The work function and surface energy shown here for 11 films with (001) faces were not measured but calculated, with PBEsol as implemented in VASP 6.6.1.

```json
[
  {"crystal": "GaBi(001)", "crystal structure": "P4/nmm", "film": "14.1 Å", "work function (eV)": 4.3, "surface energy (J/m²)": 0.3},
  {"crystal": "SnAs(001)", "crystal structure": "rock salt", "film": "11.4 Å", "work function (eV)": 4.7, "surface energy (J/m²)": 0.4},
  {"crystal": "In(001)", "crystal structure": "fcc", "film": "21.1 Å", "work function (eV)": 4.1, "surface energy (J/m²)": 0.5},
  {"crystal": "AuO2(001)", "crystal structure": "I4_1/amd", "film": "7.1 Å", "work function (eV)": 6.5, "surface energy (J/m²)": 1.5},
  {"crystal": "TiGe2(001)", "crystal structure": "Fddd", "film": "4.4 Å", "work function (eV)": 3.9, "surface energy (J/m²)": 1.6},
  {"crystal": "NiH(001)", "crystal structure": "rock salt", "film": "5.5 Å", "work function (eV)": 4.9, "surface energy (J/m²)": 1.6},
  {"crystal": "Cu2Pt(001)", "crystal structure": "I4/mmm", "film": "19.6 Å", "work function (eV)": 4.5, "surface energy (J/m²)": 1.9},
  {"crystal": "TaC(001)", "crystal structure": "rock salt", "film": "4.4 Å", "work function (eV)": 3.4, "surface energy (J/m²)": 2.0},
  {"crystal": "MnCoSi(001)", "crystal structure": "Pnma", "film": "13.6 Å", "work function (eV)": 4.3, "surface energy (J/m²)": 2.7},
  {"crystal": "Co(001)", "crystal structure": "fcc", "film": "15.6 Å", "work function (eV)": 4.8, "surface energy (J/m²)": 2.9},
  {"crystal": "TiW2(001)", "crystal structure": "Fmmm", "film": "6.7 Å", "work function (eV)": 5.1, "surface energy (J/m²)": 3.3}
]
```

No clear relation between the surface energy and the work function was evident in this table. Among these crystals, GaBi(001) had the lowest surface energy (0.3 J/m²) and TiW2(001) the highest (3.3 J/m²).